**Outward shift of the neighbours and maximum shift of a host atom for point defects in crystals that contain germanium**

Here we look at 10 point defects in crystals that contain germanium. Their outward shift of the neighbours and maximum shift of a host atom were calculated with Tersoff, using LAMMPS, and are collected in the table.

| crystal | crystal structure | defect | mean outward shift of neighbours (Å) | max. shift of a host atom (Å) |
|---|---|---|---|---|
| Si4Ge | R3m | Si vacancy (site 4 of 8), cell of 39 atoms | −0.45 | 1.151 |
| Si3Ge | R-3 | Si vacancy, cell of 31 atoms | −0.38 | 1.122 |
| Si5Ge3 | Amm2 | Si vacancy (site 1 of 4), cell of 31 atoms | 0.18 | 0.275 |
| Si2Ge | P3m1 | Si vacancy (site 4 of 8), cell of 47 atoms | 0.14 | 0.247 |
| Si11Ge | Cm | Si vacancy (site 1 of 11), cell of 35 atoms | 0.24 | 0.246 |
| SiGe | wurtzite | Si vacancy, cell of 35 atoms | 0.14 | 0.144 |
| SiGe7 | P3m1 | Ge vacancy (site 6 of 7), cell of 31 atoms | 0.09 | 0.107 |
| Si3Ge5 | Cm | Si-on-Ge antisite (site 4 of 10), cell of 32 atoms | −0.03 | 0.038 |
| Si5Ge | P3m1 | Ge-on-Si antisite (site 4 of 10), cell of 48 atoms | 0.03 | 0.037 |
| Si9Ge | Cm | Ge-on-Si antisite (site 2 of 9), cell of 30 atoms | 0.03 | 0.035 |

Looking down the outward shift of the neighbours column, the largest value belongs to the Si vacancy in Si11Ge (0.24 Å) and the smallest to the Si vacancy in Si4Ge (−0.45 Å). For this set, the maximum shift of a host atom and the outward shift of the neighbours appear to be unrelated.